## Table of bulk modulus, longitudinal speed of sound, phonon-limited resistivity at 300 K and electron mean free path at 300 K, crystals that contain silicon

Below, 9 crystals that contain silicon with their bulk modulus, longitudinal speed of sound, phonon-limited resistivity at 300 K and electron mean free path at 300 K, each value calculated at the PBEsol level in the unnamed code.

```json
[
  {"crystal": "Ni2Pd2SiGe", "structure": "P4mm", "bulk modulus (GPa)": 196.2, "longitudinal speed of sound (km/s)": 5.562, "resistivity from phonons at 300 K (μΩ cm)": 10.96, "electron mean free path at 300 K (nm)": 27},
  {"crystal": "VWSi2Ge2", "structure": "Amm2", "bulk modulus (GPa)": 188.8, "longitudinal speed of sound (km/s)": 6.679, "resistivity from phonons at 300 K (μΩ cm)": 15.64, "electron mean free path at 300 K (nm)": 11},
  {"crystal": "Pt2SiGe", "structure": "P4mm", "bulk modulus (GPa)": 183.2, "longitudinal speed of sound (km/s)": 4.510, "resistivity from phonons at 300 K (μΩ cm)": 12.38, "electron mean free path at 300 K (nm)": 19},
  {"crystal": "NiPdSi2", "structure": "Pmn2_1", "bulk modulus (GPa)": 176.0, "longitudinal speed of sound (km/s)": 6.237, "resistivity from phonons at 300 K (μΩ cm)": 12.96, "electron mean free path at 300 K (nm)": 11},
  {"crystal": "ZrTaNbSi6", "structure": "P2", "bulk modulus (GPa)": 174.5, "longitudinal speed of sound (km/s)": 7.375, "resistivity from phonons at 300 K (μΩ cm)": 15.56, "electron mean free path at 300 K (nm)": 17},
  {"crystal": "ZrTaVSi6", "structure": "P2", "bulk modulus (GPa)": 171.3, "longitudinal speed of sound (km/s)": 7.435, "resistivity from phonons at 300 K (μΩ cm)": 18.06, "electron mean free path at 300 K (nm)": 14},
  {"crystal": "TiVSi4", "structure": "F222", "bulk modulus (GPa)": 168.9, "longitudinal speed of sound (km/s)": 8.807, "resistivity from phonons at 300 K (μΩ cm)": 14.16, "electron mean free path at 300 K (nm)": 15},
  {"crystal": "HfCu2Si2", "structure": "I4/mmm", "bulk modulus (GPa)": 161.5, "longitudinal speed of sound (km/s)": 5.409, "resistivity from phonons at 300 K (μΩ cm)": 25.40, "electron mean free path at 300 K (nm)": 11},
  {"crystal": "HfTiSi", "structure": "P-62m", "bulk modulus (GPa)": 152.8, "longitudinal speed of sound (km/s)": 5.759, "resistivity from phonons at 300 K (μΩ cm)": 26.61, "electron mean free path at 300 K (nm)": 9}
]
```

Bulk modulus ranges from 152.8 GPa for HfTiSi to 196.2 GPa for Ni2Pd2SiGe. There is an inverse tendency between bulk modulus and phonon-limited resistivity at 300 K. Where the bulk modulus is higher, the phonon-limited resistivity at 300 K is mostly lower. VWSi2Ge2 goes against this: its bulk modulus is higher than that of NiPdSi2 (188.8 GPa against 176.0 GPa), yet its phonon-limited resistivity at 300 K is higher (15.64 μΩ cm against 12.96 μΩ cm).